The table below lists the net spin moment per atom, density of states near the Fermi level and degree of spin polarisation near the Fermi level of 17 crystals that contain manganese, all calculated with PW91 in GPAW 26.7.0. Keep in mind that the geometries were taken from a PBE relaxation done beforehand.

| crystal | structure | net moment per atom (μB) | DOS within 0.2 eV of the Fermi level (states/eV per atom) | degree of spin polarisation (%) |
|---|---|---|---|---|
| MnMo | R-3m | 0.77 | 1.2 | 4.23 |
| MnCoNi3Pd3 | P-4m2 | 1.10 | 1.1 | 66.42 |
| MnCoNi3Pt3 | P-4m2 | 1.09 | 1.1 | 55.89 |
| MnIr3N | Pm-3m | 0.94 | 0.9 | 5.27 |
| MnMoCS | P-6m2 | 0.55 | 0.8 | 6.64 |
| MnFe2Ni3 | P2/m | 1.73 | 0.8 | 25.30 |
| KMnP | P4/nmm | 0.54 | 0.7 | 44.86 |
| Mn2CoCuGe2 | P-6m2 | 0.99 | 0.7 | 14.33 |
| HfMnIn2Si2 | P-3m1 | 0.50 | 0.7 | 30.80 |
| MnSi | P2_13 | 0.47 | 0.6 | 49.39 |
| Mn2AlB2 | Cmmm | 0.11 | 0.6 | 19.21 |
| MnRh2Ge | Heusler | 1.17 | 0.5 | 11.07 |
| MnO | rock salt | 2.37 | 0.5 | 41.28 |
| MnCoB8 | P2/m | 0.10 | 0.4 | 4.65 |
| MnGaCu2Se4 | I-4 | 0.50 | 0.3 | 99.51 |
| MnCo2Ge | Heusler | 1.25 | 0.3 | 97.49 |
| MnBO3 | R-3c | 0.80 | 0.3 | 100.00 |

In this table, the degree of spin polarisation near the Fermi level and the net spin moment per atom show no clear relation to each other. The net spin moment per atom ranges from 0.10 μB for MnCoB8 up to 2.37 μB for MnO. Split the table in two: the 3 crystals that contain boron average 0.34 μB in net spin moment per atom, and the rest average 1.00 μB.